Results for crystals of three elements: calculated elastic constant C33, elastic constant C13, bulk modulus and maximum zone-centre phonon frequency without LO shift

The 12 crystals of three elements considered here were each calculated with PET-MAD-S 1.6, using UPET, and their elastic constant C33, elastic constant C13, bulk modulus and maximum zone-centre phonon frequency without LO shift are collected in the table.

| crystal | structure | C33 (GPa) | C13 (GPa) | bulk modulus (GPa) | max. phonon at Γ, no LO shift (cm⁻¹) |
|---|---|---|---|---|---|
| RuWN | P4/nmm | 440 | 221 | 337 | 684 |
| Zr3HfN4 | P-6m2 | 523 | 111 | 235 | 638 |
| MoSiC2 | R3m | 430 | 116 | 213 | 764 |
| Sc4InN5 | I4/m | 353 | 104 | 187 | 548 |
| Nb2RuMo | P4/mmm | 338 | 89 | 178 | 255 |
| YInN2 | P4/mmm | 298 | 91 | 161 | 462 |
| Al3Pd4Sn | R3 | 212 | 104 | 139 | 302 |
| Ti2AlCu | I4/mmm | 176 | 110 | 119 | 375 |
| YSc2As3 | P4/mmm | 189 | 34 | 85 | 258 |
| LiYF4 | R-3m | 51 | 31 | 56 | 476 |
| GaIn2Sb3 | P3m1 | 87 | 25 | 44 | 205 |
| MgZnTe2 | R3m | 75 | 24 | 40 | 272 |

The maximum zone-centre phonon frequency without LO shift ranges from 205 cm⁻¹ for GaIn2Sb3 to 764 cm⁻¹ for MoSiC2. For most pairs of crystals in the table, the one with the higher maximum zone-centre phonon frequency without LO shift also has the higher elastic constant C13. An exception is LiYF4. Its maximum zone-centre phonon frequency without LO shift (476 cm⁻¹) is higher than that of Al3Pd4Sn (302 cm⁻¹), yet its elastic constant C13, 31 GPa, is lower than the 104 GPa of Al3Pd4Sn. Taking separately the 4 crystals that contain nitrogen, one finds a mean maximum zone-centre phonon frequency without LO shift of 583 cm⁻¹ for them and of 363 cm⁻¹ for the rest.